# A table of elastic constant C44, elastic constant C13, shear modulus and Debye temperature for crystals that contain carbon

For this table we took 12 crystals that contain carbon and ran MACE-MPA-0 calculations in MACE 0.3.16 to get their elastic constant C44, elastic constant C13, shear modulus and Debye temperature.

<table>
<tr><th>crystal</th><th>structure</th><th>C44 (GPa)</th><th>C13 (GPa)</th><th>shear modulus (GPa)</th><th>elastic Debye temperature (K)</th></tr>
<tr><td>BaCaC2O6</td><td>R-3m</td><td>11</td><td>32.36</td><td>20.2</td><td>334.61</td></tr>
<tr><td>Si8SnC</td><td>R3m</td><td>26</td><td>54.80</td><td>30.7</td><td>396.15</td></tr>
<tr><td>In2CO</td><td>P4/mmm</td><td>77</td><td>104.26</td><td>55.4</td><td>371.19</td></tr>
<tr><td>Ti2AsC</td><td>R-3m</td><td>94</td><td>116.68</td><td>80.5</td><td>526.78</td></tr>
<tr><td>Ti5SiC6</td><td>P31m</td><td>122</td><td>83.26</td><td>82.8</td><td>665.64</td></tr>
<tr><td>Ta4Al3C6</td><td>P6_3/mmc</td><td>147</td><td>167.54</td><td>146.4</td><td>566.87</td></tr>
<tr><td>Hf4TiCN4</td><td>R3m</td><td>158</td><td>171.09</td><td>153.5</td><td>524.17</td></tr>
<tr><td>TaNb2WC4</td><td>P4/mmm</td><td>142</td><td>202.06</td><td>176.6</td><td>591.83</td></tr>
<tr><td>Hf2V2WC5</td><td>R-3m</td><td>217</td><td>224.81</td><td>177.3</td><td>604.75</td></tr>
<tr><td>TaMoC2</td><td>P4/mmm</td><td>148</td><td>208.18</td><td>184.4</td><td>600.77</td></tr>
<tr><td>Ta3Nb3B4C2</td><td>P-3m1</td><td>228</td><td>205.81</td><td>188.5</td><td>618.08</td></tr>
<tr><td>Hf3Nb2C5</td><td>R-3m</td><td>207</td><td>179.39</td><td>192.4</td><td>608.40</td></tr>
</table>

When we lined up shear modulus against elastic constant C44, the crystals with a higher shear modulus mostly had a higher elastic constant C44 too, though not in every case. An exception we marked was TaNb2WC4. Its shear modulus of 176.6 GPa was higher than the 146.4 GPa of Ta4Al3C6, but its elastic constant C44 of 142 GPa came out lower than the 147 GPa of Ta4Al3C6. Looking down the shear modulus column, Hf3Nb2C5 came out on top with 192.4 GPa, while BaCaC2O6 was at the other end with 20.2 GPa. Calculations like these did not tell us whether all of these crystals can be made, and some of them exist only on paper.